Density and mean nearest-neighbour distance of crystals of two elements

The table below lists the density and mean nearest-neighbour distance of 12 crystals of two elements, calculated with r2SCAN+SOC in the unnamed code. The mean atomic mass in the table is not a result of the calculations but follows directly from the formula.

| crystal | structure | density (g/cm³) | mean nearest-neighbour distance (Å) | mean atomic mass (u) |
|---|---|---|---|---|
| PdS2 | Pa-3 | 5.4 | 2.1937 | 56.85 |
| Zr2S | P6_3/mmc | 5.8 | 2.6526 | 71.50 |
| CdS | rock salt | 5.9 | 2.7262 | 72.23 |
| V5In | Cmmm | 7.1 | 2.5072 | 61.59 |
| AlCu3 | Cu3Au type | 7.5 | 2.5755 | 54.41 |
| AlCu5 | P-62m | 8.1 | 2.5541 | 57.45 |
| PdTe2 | Pa-3 | 8.1 | 2.7601 | 120.54 |
| In3Ni2 | P-3m1 | 8.7 | 2.6237 | 92.37 |
| Cd2Pt | antifluorite | 10.8 | 2.7602 | 139.97 |
| WGe2 | I4/mmm | 12.1 | 2.6688 | 109.70 |
| Ta2Al | P4_2/mnm | 12.7 | 2.6545 | 129.63 |
| CuPt3 | P4/mmm | 18.7 | 2.6685 | 162.20 |

On the whole, crystals with a larger mean nearest-neighbour distance also tend to have a higher mean atomic mass, although the trend is not without exceptions. Looking closely, CdS and Ta2Al do not fit the pattern. The mean nearest-neighbour distance is 2.7262 Å for CdS and 2.6545 Å for Ta2Al, while the mean atomic mass is 72.23 u for CdS and 129.63 u for Ta2Al, so the mean atomic mass of CdS is lower. Of the crystals in the table, Cd2Pt has the largest mean nearest-neighbour distance, 2.7602 Å, and PdS2 the smallest, 2.1937 Å.